### Effective hole mass, maximum zone-centre phonon frequency without LO shift, formation energy and effective electron mass computed for crystals that contain aluminium

This table contains calculated values of the effective hole mass, maximum zone-centre phonon frequency without LO shift, formation energy and effective electron mass for 9 crystals that contain aluminium. The calculations were made with r2SCAN in VASP.

| crystal | hole mass (mₑ) | max. phonon at Γ, no LO shift (cm⁻¹) | formation energy (eV/atom) | electron mass (mₑ) |
|---|---|---|---|---|
| ScAlO3 (R3c) | 1.129 | 724 | -3.58 | 3.380 |
| AlInO3 (R3c) | 2.735 | 701 | -2.56 | 0.313 |
| YScAl2N4 (P2/m) | 0.472 | 697 | -1.60 | 0.373 |
| YAl4N5 (I4/mmm) | 0.329 | 867 | -1.31 | 0.251 |
| Al3As2P (P3m1) | 0.300 | 435 | -0.66 | 0.324 |
| AlGaIn2P4 (P-4m2) | 0.244 | 431 | -0.48 | 0.152 |
| AlIn2SbP2 (I-4m2) | 0.178 | 379 | -0.36 | 0.098 |
| AlIn2Sb3 (Imm2) | 0.098 | 303 | -0.25 | 0.041 |
| AlGa2InSb4 (Pmm2) | 0.078 | 326 | -0.23 | 0.035 |

The formation energy mostly decreases as the maximum zone-centre phonon frequency without LO shift increases. An exception is YAl4N5: its maximum zone-centre phonon frequency without LO shift is higher than that of AlInO3 (867 cm⁻¹ against 701 cm⁻¹), yet its formation energy is higher (-1.31 eV/atom against -2.56 eV/atom). YAl4N5 has the highest maximum zone-centre phonon frequency without LO shift of the table, 867 cm⁻¹, and AlIn2Sb3 the lowest, 303 cm⁻¹. The 3 crystals that contain antimony have a mean maximum zone-centre phonon frequency without LO shift of 336 cm⁻¹, the others one of 642 cm⁻¹. No statement on whether these crystals can be made is implied by the calculations. Some of them have not been made and exist only on paper.